# Results for crystals that contain zirconium: density, formation energy and refractive index

Calculations with PBE in VASP 6.6.1 provided the density, formation energy and refractive index of the 6 crystals that contain zirconium collected in the following table.

| crystal | structure | density (g/cm³) | formation energy (eV/atom) | long-wavelength refractive index |
|---|---|---|---|---|
| ZrTiPb2O6 | Amm2 | 7.60 | -2.4120 | 2.5 |
| Zr2SiGeO8 | Cmm2 | 5.21 | -2.6426 | 2.2 |
| Zr2TiSnO8 | I-4m2 | 5.05 | -2.7419 | 2.2 |
| ZrTiO4 | P2_12_12 | 4.83 | -3.2091 | 2.5 |
| ZrHfTi2O8 | Imm2 | 5.79 | -3.2393 | 2.5 |
| BaSrZrHfO6 | I-4 | 6.77 | -3.3532 | 2.2 |

Among the crystals in the table, ZrTiPb2O6 has the highest formation energy, at -2.4120 eV/atom, and BaSrZrHfO6 has the lowest formation energy, at -3.3532 eV/atom. No evident connection between the formation energy and the refractive index can be discerned in these data. Volumes obtained with PBE are generally a little larger than measured values, so that the densities are somewhat underestimated.